**Extinction coefficient at 589 nm and reflectance at 589 nm of crystals of four elements, calculated values**

The following table gives the extinction coefficient at 589 nm and reflectance at 589 nm for 10 crystals of four elements. These values come from mBJ calculations carried out in VASP 6.6.1. The geometries entering these calculations had been relaxed with HSE06.

```
crystal	extinction coefficient at 589 nm	reflectance at 589 nm (%)
CdCu2SiTe4 (I-42m)	0.874	29.6
CdCu2SiTe4 (Ama2)	0.698	28.6
MgBeGe2P4 (I-4)	0.007	27.7
MgBe3Ge4P8 (C2)	0.004	27.6
Mg3BeGe4P8 (C2)	0.012	27.0
Ti2SnPbO6 (I4mm)	0.000	17.6
Rb2KNb3O9 (P3m1)	0.000	14.2
Mg2InAgS4 (I-42m)	0.000	13.4
Mg3ZnSe2S2 (Pm)	0.000	12.3
Mg3ZnSe2S2 (Cmm2)	0.000	12.2
```

Values of the reflectance at 589 nm lie between 12.2 %, for Mg3ZnSe2S2 (Cmm2), and 29.6 %, for CdCu2SiTe4 (I-42m). Where the extinction coefficient at 589 nm is higher, the reflectance at 589 nm is usually higher too. Mg3BeGe4P8 departs from this trend. Its extinction coefficient at 589 nm is higher than that of MgBeGe2P4 (0.012 against 0.007), yet its reflectance at 589 nm is lower (27.0 % against 27.7 %).